# Lattice thermal conductivity at 300 K, Debye temperature and shear modulus computed for crystals that contain aluminium

Here are 7 crystals that contain aluminium with their lattice thermal conductivity at 300 K, Debye temperature and shear modulus. The values were calculated with PET-OMAD-S+D3(BJ), using UPET 0.3.1.

| crystal | structure | lattice thermal conductivity at 300 K (W/(m K)) | elastic Debye temperature (K) | shear modulus (GPa) |
|---|---|---|---|---|
| Sc2AlInN4 | C2/m | 10.57 | 730.14 | 133.33 |
| ScAl2GaN4 | R3m | 13.55 | 900.64 | 167.27 |
| AlGaInAs3 | Imm2 | 13.89 | 282.79 | 30.35 |
| Sc2Al3InN6 | P-3m1 | 15.01 | 839.37 | 155.52 |
| AlGaIn4P6 | P3m1 | 24.07 | 315.96 | 32.52 |
| AlInO3 | R3m | 30.23 | 583.80 | 87.81 |
| AlSb | zinc blende | 44.57 | 286.22 | 30.26 |

On the whole, the Debye temperature goes up with the shear modulus: where the shear modulus is higher, the Debye temperature is mostly higher too. The tendency does not hold for AlGaInAs3 and AlSb. Although AlGaInAs3 has a higher shear modulus (30.35 GPa against 30.26 GPa), its Debye temperature (282.79 K) is lower than that of AlSb (286.22 K). ScAl2GaN4 has the highest Debye temperature in the table, at 900.64 K. The lowest Debye temperature belongs to AlGaInAs3, at 282.79 K.